Here are calculated values for 12 crystals of space group P-62m, covering volumes per atom, obtained with PBE using VASP. The mean atomic mass in the table is not a calculated result but follows directly from the formula.

| crystal | volume per atom (Å³) | mean atomic mass (u) |
|---|---|---|
| PtB10 | 10.2 | 27.56 |
| TaRu5 | 14.5 | 114.38 |
| BaCd3Se4 | 38.3 | 98.81 |
| Si3B | 13.6 | 23.77 |
| HfH8 | 7.1 | 20.73 |
| MgS5 | 22.9 | 30.77 |
| Al2Pt | 28.8 | 83.01 |
| Si4C | 19.1 | 24.87 |
| Be3Sb | 14.5 | 37.20 |
| Si5Ge2 | 23.9 | 40.81 |
| Na3LiB5 | 13.0 | 14.44 |
| Ti3H2 | 11.0 | 29.12 |

Looking at the volume per atom, the extremes are BaCd3Se4 at 38.3 Å³ and HfH8 at 7.1 Å³. There is a general tendency for the mean atomic mass to be higher where the volume per atom is larger, with some exceptions.

One pair that goes against the trend is Si5Ge2 and TaRu5. The volume per atom is 23.9 Å³ for Si5Ge2 and 14.5 Å³ for TaRu5, while the mean atomic mass is 40.81 u and 114.38 u, so the mean atomic mass of Si5Ge2 is lower despite its larger volume per atom. Splitting the table, the 3 crystals that contain boron come to a mean volume per atom of 12.3 Å³, and the others to 20.0 Å³.